### Calculated distance to the site's neighbours, maximum gap near the Fermi level and substitution energy of silicon-doped crystals

Using CP2K 2026.2 with PBE, the distance to the site's neighbours, maximum gap near the Fermi level and substitution energy were calculated for 7 silicon-doped crystals, and the table below gives the values.

```
crystal,crystal structure,defect,mean distance to neighbours (Å),max. gap near the Fermi level (eV),substitution energy (eV)
Na3AsS4,I-43m,"Si-doped, cell of 32 atoms",2.145,1.356,-1.2
VBi2AsO8,I-4,"Si-doped, cell of 24 atoms",2.374,1.463,-0.7
ScAlGa2N4,P-42m,"Si-doped, cell of 32 atoms",1.798,2.360,0.0
Al2SbP,R3m,"Si-doped, cell of 28 atoms",2.426,0.373,0.7
Cs2AgBiCl6,Fm-3m,"Si-doped, cell of 40 atoms",2.306,1.514,1.3
PbF2,fluorite,"Si-doped, cell of 24 atoms",2.721,2.633,1.4
AlInCdO4,R3m,"Si-doped, cell of 28 atoms",1.788,0.772,1.4
```

Among these crystals, the largest distance to the site's neighbours belongs to Si-doped PbF2 (2.721 Å) and the smallest distance to the site's neighbours to Si-doped AlInCdO4 (1.788 Å). Judging from these values, distance to the site's neighbours and maximum gap near the Fermi level are not related in any evident manner. A mean distance to the site's neighbours of 2.004 Å is found for the 3 crystals that contain aluminium, compared with 2.386 Å for the others. All defects considered here are neutral. Their energies refer to atoms exchanged with the pure elements.